Listed below are 6 sheets that contain sulfur with their layer spacing and mean nearest-neighbour distance. All values were calculated with optB86b-vdW in VASP 6.6.1.

| crystal | form | layer spacing (Å) | mean nearest-neighbour distance (Å) |
|---|---|---|---|
| SnSeS | parallel, S over Se | 6.80 | 2.646 |
| SnTeS | parallel, Te over Sn | 6.37 | 2.747 |
| TiSnSe3S | 2 layers | 6.11 | 2.546 |
| SiSeS | 2 layers | 5.99 | 2.386 |
| SnS2 | 2 layers | 5.92 | 2.589 |
| HfS2 | 2 layers | 5.86 | 2.542 |

The mean nearest-neighbour distance is largest for SnTeS (2.747 Å) and smallest for SiSeS (2.386 Å). A tendency can be seen for the layer spacing to be larger where the mean nearest-neighbour distance is larger. This does not hold for SnTeS and SnSeS. The mean nearest-neighbour distance of SnTeS is larger (2.747 Å against 2.646 Å), but its layer spacing is smaller, at 6.37 Å against 6.80 Å.